# Computed minimum direct gaps of selected crystals that contain oxygen

For 12 crystals that contain oxygen, minimum direct gaps were computed at the PBE0@PBE level using GPAW and are summarized in the table. All structures had been relaxed with PBEsol prior to these calculations. Mean atomic mass is determined by the formula and was not computed.

| crystal | structure | minimum direct gap (eV) | mean atomic mass (u) |
|---|---|---|---|
| MgZnCd2O4 | P3m1 | 2.14 | 47 |
| TaBiO4 | Cmmm | 3.76 | 76 |
| BaNaHfBiO6 | F-43m | 3.89 | 64 |
| SrSnO3 | I4/mcm | 4.24 | 51 |
| Na2ZrMoO6 | R3 | 4.52 | 33 |
| LaTa3O9 | C2/m | 5.03 | 64 |
| HfZn2SnO6 | R3 | 5.34 | 52 |
| RbLiH2O2 | Pm | 5.51 | 21 |
| ZrSiO4 | P-42_1m | 5.53 | 31 |
| KYO2 | R-3m | 6.76 | 40 |
| CaCdC2O6 | R-3 | 7.16 | 27 |
| SiCO4 | C222_1 | 9.27 | 17 |

In most cases the minimum direct gap is smaller where the mean atomic mass is higher. For LaTa3O9 and MgZnCd2O4 the trend does not hold: LaTa3O9 has the higher mean atomic mass (64 u, 47 u for MgZnCd2O4), and its minimum direct gap of 5.03 eV is larger than the 2.14 eV of MgZnCd2O4. A further deviation occurs for HfZn2SnO6 and Na2ZrMoO6. With mean atomic mass values of 52 u and 33 u, HfZn2SnO6 has the higher mean atomic mass, yet its minimum direct gap (5.34 eV) is larger than that of Na2ZrMoO6 (4.52 eV).